### Elastic constant C13, estimated Vickers hardness, elastic constant C44 and bulk modulus of crystals that contain gallium

For 19 crystals that contain gallium, elastic constant C13, estimated Vickers hardness, elastic constant C44 and bulk modulus were calculated with PBEsol using the unnamed code. The results are listed below.

<table>
<tr><th>crystal</th><th>structure</th><th>C13 (GPa)</th><th>estimated Vickers hardness (GPa)</th><th>C44 (GPa)</th><th>bulk modulus (GPa)</th></tr>
<tr><td>AlGa5N6</td><td>P3m1</td><td>94.7</td><td>16.4</td><td>93</td><td>191.1</td></tr>
<tr><td>AlGa3PN3</td><td>P3m1</td><td>79.6</td><td>12.0</td><td>66</td><td>146.2</td></tr>
<tr><td>Al3GaInP5</td><td>R3m</td><td>44.1</td><td>6.6</td><td>38</td><td>81.6</td></tr>
<tr><td>Ga7As3P4</td><td>R3</td><td>36.8</td><td>7.4</td><td>43</td><td>78.1</td></tr>
<tr><td>AlGa2In2P5</td><td>R3m</td><td>41.2</td><td>6.2</td><td>36</td><td>76.2</td></tr>
<tr><td>Ga5SbAsP3</td><td>R3m</td><td>35.4</td><td>6.2</td><td>38</td><td>71.2</td></tr>
<tr><td>Ga3AlAs4</td><td>P-4m2</td><td>50.7</td><td>6.4</td><td>54</td><td>70.3</td></tr>
<tr><td>Ga4SbAs2P</td><td>P-42m</td><td>47.6</td><td>6.1</td><td>51</td><td>66.6</td></tr>
<tr><td>AlGa3InAs5</td><td>R3m</td><td>33.7</td><td>5.6</td><td>33</td><td>65.8</td></tr>
<tr><td>Ga6SbAs5</td><td>P3m1</td><td>31.5</td><td>5.8</td><td>35</td><td>64.8</td></tr>
<tr><td>Ga2InAs3</td><td>P6_3mc</td><td>30.6</td><td>5.2</td><td>28</td><td>62.7</td></tr>
<tr><td>Ga6Sb3As2P</td><td>P3m1</td><td>29.4</td><td>5.5</td><td>32</td><td>60.1</td></tr>
<tr><td>Al2Ga4Sb3As3</td><td>P3m1</td><td>29.6</td><td>5.1</td><td>31</td><td>59.7</td></tr>
<tr><td>Al2Ga2Sb3As</td><td>R3m</td><td>29.0</td><td>4.9</td><td>28</td><td>56.4</td></tr>
<tr><td>Ga2InSbAs2</td><td>P3m1</td><td>29.7</td><td>4.5</td><td>26</td><td>55.1</td></tr>
<tr><td>Ga7Sb6As</td><td>R3m</td><td>26.8</td><td>4.8</td><td>29</td><td>53.5</td></tr>
<tr><td>AlGa4Sb5</td><td>I-4m2</td><td>37.8</td><td>4.7</td><td>39</td><td>52.1</td></tr>
<tr><td>AlGaIn2Sb4</td><td>R3m</td><td>26.4</td><td>3.6</td><td>22</td><td>46.8</td></tr>
<tr><td>GaIn2Sb3</td><td>I-4m2</td><td>34.8</td><td>3.5</td><td>30</td><td>45.1</td></tr>
</table>

At the top of the bulk modulus range is AlGa5N6 with 191.1 GPa. At the bottom is GaIn2Sb3 with 45.1 GPa. Crystals with a higher estimated Vickers hardness mostly have a higher bulk modulus as well. The tendency does not hold for Ga3AlAs4 and AlGa2In2P5. With estimated Vickers hardness values of 6.4 GPa and 6.2 GPa, the bulk modulus of Ga3AlAs4 is lower: 70.3 GPa against 76.2 GPa. Of the crystals, 11 contain antimony. Their bulk modulus averages 57.4 GPa, against 96.5 GPa for the remainder.

Whether each of these crystals can actually be made is not settled by calculations of this kind. Some of them exist only on paper.